### Calculated mean nearest-neighbour distances of crystals that contain carbon

Using LDA as implemented in SIESTA 5.4.2, the mean nearest-neighbour distances were computed for 13 crystals that contain carbon. The table summarizes these values. The mean atomic mass is derived from the composition given by the formula, not from any calculation.

```
crystal           mean atomic mass (u)  mean nearest-neighbour distance (Å)
Si2CN4 (P2_1/m)                     18                               1.5733
Mg2ZnC3N6 (C2/m)                    20                               1.4732
ScNbC2 (R-3m)                       40                               2.2266
GePb2C2 (R3m)                      102                               2.2135
SrFeCO2 (P4/mmm)                    37                               2.0323
Mo3P2C (R32)                        60                               2.3243
CaAs2C (R-3m)                       50                               2.0645
ZrTaAlC (P6_3mc)                    78                               2.3558
GeSn2C (R3m)                        81                               2.3173
In4GeC2 (R3m)                       79                               2.3953
TaSbC2 (R3m)                        82                               2.0825
Se2C (CdI2 type)                    57                               2.2647
CO2 (P6_3/mmc)                      15                               1.3648
```

A larger mean nearest-neighbour distance usually goes together with a higher mean atomic mass in this table. The comparison of Mo3P2C with GePb2C2 runs against this pattern. Although Mo3P2C has a larger mean nearest-neighbour distance (2.3243 Å versus 2.2135 Å), its mean atomic mass of 60 u is lower than that of GePb2C2 (102 u).

ZrTaAlC and TaSbC2 also do not follow the tendency. Of the two, ZrTaAlC has the larger mean nearest-neighbour distance, 2.3558 Å against 2.0825 Å. Its mean atomic mass, however, is lower, at 78 u against 82 u for TaSbC2. The crystals ScNbC2 and GePb2C2 have nearly the same mean nearest-neighbour distance (2.2266 Å and 2.2135 Å), but clearly different values of mean atomic mass (40 u and 102 u).